### Crystals that contain yttrium compared by formation energy and band gap

The following table brings together 8 crystals that contain yttrium, with formation energy and band gap for each, as calculated with vdW-DF-C09 in the program SIESTA.

```
crystal            formation energy (eV/atom)  band gap (eV)
YIO (P4/nmm)                            -3.17          3.300
KYNb2O6 (I-42m)                         -2.96          0.000
Y2Sc3N5 (R-3m)                          -2.33          0.000
YCl (R-3m)                              -1.73          0.000
YIn2N3 (Immm)                           -0.80          0.288
Y3Sc3FeSb2 (Amm2)                       -0.63          0.000
YAl3P4 (Cm)                             -0.62          1.504
YHfNi4 (F-43m)                          -0.43          0.000
```

The band gap and the formation energy show no clear connection in this table. YIO has the lowest formation energy in the table (-3.17 eV/atom), and YHfNi4 the highest (-0.43 eV/atom).